The following table summarizes calculated elastic constant C44 and Young's modulus for 6 crystals that contain strontium. The calculations employed PET-MAD-S 1.6 as implemented in UPET 0.3.1. The mean atomic mass is fixed by the chemical formula and therefore does not depend on the calculations.

| crystal | structure | C44 (GPa) | Young's modulus (GPa) | mean atomic mass (u) |
|---|---|---|---|---|
| NaSr2SiCl | P4mm | 3 | 26.3 | 52.4 |
| Sr2ZnPt | R3m | 13 | 40.0 | 108.9 |
| SrLiN | P4_2/mmc | 26 | 78.3 | 36.2 |
| SrLaCd4 | F-43m | 30 | 78.5 | 112.7 |
| BaSrLi2H6 | P4/mmm | 49 | 95.3 | 24.5 |
| SrZnSi3 | I4mm | 51 | 73.6 | 47.5 |

Of all entries, BaSrLi2H6 shows the highest Young's modulus, 95.3 GPa, whereas the Young's modulus of NaSr2SiCl, 26.3 GPa, is the lowest. In general, the elastic constant C44 is higher where the Young's modulus is higher, although the relation is not strict. A counterexample is given by SrLaCd4 and SrZnSi3. With a Young's modulus of 78.5 GPa, SrLaCd4 exceeds SrZnSi3 (73.6 GPa) in this respect, but its elastic constant C44, 30 GPa, is lower than the 51 GPa found for SrZnSi3.